# Elastic constant C11 and longitudinal speed of sound of crystals that contain iodine

Calculated values (PET-OMat-S, UPET 0.3.1) of the elastic constant C11 and longitudinal speed of sound are listed for 7 crystals that contain iodine.

```
crystal,C11 (GPa),longitudinal speed of sound (km/s)
AgAuI2 (R3m),43.19,2.44
TlGeI3 (cubic perovskite),44.11,2.57
CuAuI2 (R3m),46.81,2.67
CrCuAsI (R3m),74.67,3.58
MgHf2IN3 (P4/mmm),293.91,4.74
Ti2PI (P-6m2),156.66,5.46
ScV2IN2 (P-6m2),230.25,5.99
```

Longitudinal speed of sound: maximum 5.99 km/s (ScV2IN2), minimum 2.44 km/s (AgAuI2). In most cases, the crystal with the higher elastic constant C11 also has the higher longitudinal speed of sound. An exception: the elastic constant C11 of MgHf2IN3 is higher than that of Ti2PI (293.91 GPa against 156.66 GPa), but its longitudinal speed of sound is lower (4.74 km/s against 5.46 km/s).